Change in volume per atom and distance to the site's neighbours of tin-doped crystals that contain phosphorus

The following table contains change in volume per atom and distance to the site's neighbours for 17 tin-doped crystals that contain phosphorus. The values were calculated with tblite at the GFN1-xTB level.

```
crystal      crystal structure                      defect  change in volume (%)  mean distance to neighbours (Å)
InP                  rock salt  Sn-doped, cell of 54 atoms                   0.5                            2.881
In6As5P                   C222  Sn-doped, cell of 24 atoms                   1.3                            2.781
In4SbAsP2                P-42m  Sn-doped, cell of 32 atoms                   0.5                            2.763
AlGaAsP                    R3m  Sn-doped, cell of 28 atoms                   1.9                            2.685
Al3Ga3As4P2               P3m1  Sn-doped, cell of 36 atoms                   1.1                            2.665
Al4AsP3                   Amm2  Sn-doped, cell of 32 atoms                   0.8                            2.658
GaAlP2                      Cm  Sn-doped, cell of 24 atoms                  -0.4                            2.651
Al2Ga3As2P3                 Cm  Sn-doped, cell of 30 atoms                   0.3                            2.648
Al4Ga2AsP5                  Cm  Sn-doped, cell of 36 atoms                   0.3                            2.643
AlGa4As4P                  R3m  Sn-doped, cell of 30 atoms                   2.7                            2.613
In2AsP                    P3m1  Sn-doped, cell of 36 atoms                  -0.6                            2.605
Al2InP3                   P3m1  Sn-doped, cell of 24 atoms                   0.0                            2.590
Al2Ga4As3P3                 Pm  Sn-doped, cell of 24 atoms                   2.8                            2.587
AlGa2In2P5                  Cm  Sn-doped, cell of 30 atoms                  -0.7                            2.579
In5As2P3                  Imm2  Sn-doped, cell of 30 atoms                  -0.3                            2.558
Al2AsP                   P-4m2  Sn-doped, cell of 32 atoms                   2.1                            2.538
BP                    wurtzite  Sn-doped, cell of 72 atoms                   2.7                            2.434
```

Among the crystals listed, Sn-doped InP has the largest distance to the site's neighbours, at 2.881 Å, and Sn-doped BP the smallest, at 2.434 Å. No systematic connection is found between the distance to the site's neighbours and the change in volume per atom of the crystals listed. The change in volume per atom is 1.1 % for Sn-doped Al3Ga3As4P2 and -0.4 % for Sn-doped GaAlP2, a clear difference, even though the distance to the site's neighbours is almost the same (2.665 Å and 2.651 Å).